## A look at band gap and effective electron mass in crystals of two elements

Here are 13 crystals of two elements, with their band gap and effective electron mass as calculated with LDA using GPAW. Before these calculations, the crystal structures had been relaxed with PBEsol. Of all the numbers in the table, only the mean atomic mass is fixed by the formula instead of calculated.

| crystal | structure | mean atomic mass (u) | band gap (eV) | electron mass (mₑ) |
|---|---|---|---|---|
| MgF2 | P3_121 | 20.8 | 6.2 | 2.50 |
| BeH2 | P3_121 | 3.7 | 6.4 | 0.94 |
| YF3 | ReO3 type | 36.5 | 7.1 | 0.87 |
| SiO2 | R32 | 20.0 | 5.5 | 0.57 |
| CaSe | P6_3/mmc | 59.5 | 2.3 | 0.53 |
| Li2O | antifluorite | 10.0 | 4.8 | 0.50 |
| SiO2 | P3_221 | 20.0 | 5.7 | 0.50 |
| KCl | rock salt | 37.3 | 4.7 | 0.42 |
| MgTe2 | Pa-3 | 93.2 | 0.9 | 0.39 |
| K2S | antifluorite | 36.8 | 2.0 | 0.35 |
| NaS | P-62m | 27.5 | 0.7 | 0.35 |
| CdF2 | P3_121 | 50.1 | 2.0 | 0.33 |
| Al2Te3 | R3 | 87.4 | 0.6 | 0.15 |

Where the effective electron mass is larger, the band gap is mostly larger too. Not every pair fits. With an effective electron mass of 2.50 mₑ, MgF2 is ahead of YF3 at 0.87 mₑ, but its band gap of 6.2 eV is smaller than the 7.1 eV of YF3. For effective electron mass, the 3 crystals that contain fluorine average 1.23 mₑ, against 0.47 mₑ for the others.